Here I have collected net spin moment per atom, formation energy and volume per atom for 6 crystals that contain carbon. All values were calculated with PBE+U, using VASP.

```
crystal,net moment per atom (μB),formation energy (eV/atom),volume per atom (Å³)
GdIrC4 (Pbam),1.179,0.358,13.70
GdCr10Ga3C (Fmm2),0.473,0.031,13.72
EuPt2PC (Cmcm),0.000,-0.272,16.99
MnCdC2O6 (R-3),0.000,-1.891,11.37
Eu3CrC3 (P6_3/m),3.020,0.310,20.42
MnTl2C2O6 (R-3),0.000,-1.740,17.35
```

Crystals with a higher formation energy tend to have a larger net spin moment per atom as well, though not in every case. Compare GdIrC4 and Eu3CrC3: formation energy 0.358 eV/atom and 0.310 eV/atom, net spin moment per atom 1.179 μB and 3.020 μB. Here the crystal with the higher formation energy has the smaller net spin moment per atom, against the trend. GdIrC4 has the highest formation energy here, at 0.358 eV/atom, and MnCdC2O6 the lowest, at -1.891 eV/atom.